## Computed formation energy and mean nearest-neighbour distance of crystals of space group P3m1 that contain carbon

The formation energy and mean nearest-neighbour distance given here for 10 crystals of space group P3m1 that contain carbon came from PBE calculations run in CP2K 2026.2. No calculation was needed for the mean atomic mass, which followed from the formula.

| crystal | formation energy (eV/atom) | mean atomic mass (u) | mean nearest-neighbour distance (Å) |
|---|---|---|---|
| Ta2WCN2 | −0.870 | 98 | 2.201 |
| ZrTaC2 | −0.861 | 74 | 2.271 |
| V2WCN2 | −0.818 | 54 | 2.105 |
| TiTaWC3 | −0.560 | 75 | 2.186 |
| ZrTaWC3 | −0.546 | 82 | 2.227 |
| ZrWC | −0.389 | 96 | 2.191 |
| TaCrWC | 0.023 | 107 | 2.282 |
| AlWAsC | 0.315 | 74 | 2.144 |
| Si5Ge3C4 | 0.431 | 34 | 2.003 |
| WGeC2 | 0.597 | 70 | 2.017 |

The mean nearest-neighbour distance was largest for TaCrWC and smallest for Si5Ge3C4, with values of 2.282 Å and 2.003 Å. In most pairs of crystals, the one with the larger mean nearest-neighbour distance also had the higher mean atomic mass.

ZrTaC2 and ZrWC did not fit this. The mean nearest-neighbour distance of ZrTaC2 was larger (2.271 Å against 2.191 Å), but its mean atomic mass, 74 u, was lower than the 96 u of ZrWC. ZrTaC2 and TaCrWC showed that a similar mean nearest-neighbour distance (2.271 Å against 2.282 Å) need not mean a similar mean atomic mass: they had 74 u and 107 u. Whether every crystal in this data set can be made was not shown by these calculations. Some are known only on paper.